# Computed formation energy and band gap of crystals of space group C2/c

Below are 15 crystals of space group C2/c. Their formation energy and band gap come from calculations with r2SCAN, run in the unnamed code.

```
crystal,formation energy (eV/atom),band gap (eV)
Rb2KF3,-2.89,6.51
Sc2GeO5,-3.13,4.94
NaMgBO3,-2.62,4.60
ScGaInN3,-0.69,2.12
KAgSiO3,-1.94,2.06
Sc3InN4,-1.60,1.45
LaNbS4,-1.64,0.79
Pb3TeSe2,-0.61,0.77
InAuS3,-0.35,0.65
Ta2S5,-0.95,0.63
Nb2S5,-0.90,0.57
AuSbS3,-0.05,0.00
ScBiS2,-1.45,0.00
SiGe,0.19,0.00
Sr2InPd2,-0.72,0.00
```

For most crystals here, the formation energy and the band gap change in opposite directions. A higher formation energy usually comes with a smaller band gap. The tendency does not hold everywhere. Take Pb3TeSe2 and ScBiS2. The formation energy of Pb3TeSe2 is -0.61 eV/atom and that of ScBiS2 is -1.45 eV/atom, so Pb3TeSe2 has the higher formation energy. Even so, the band gap of Pb3TeSe2 is larger than that of ScBiS2, 0.77 eV compared with 0.00 eV. The 3 crystals that contain oxygen have a mean band gap of 3.87 eV. For the rest, the mean is 1.12 eV.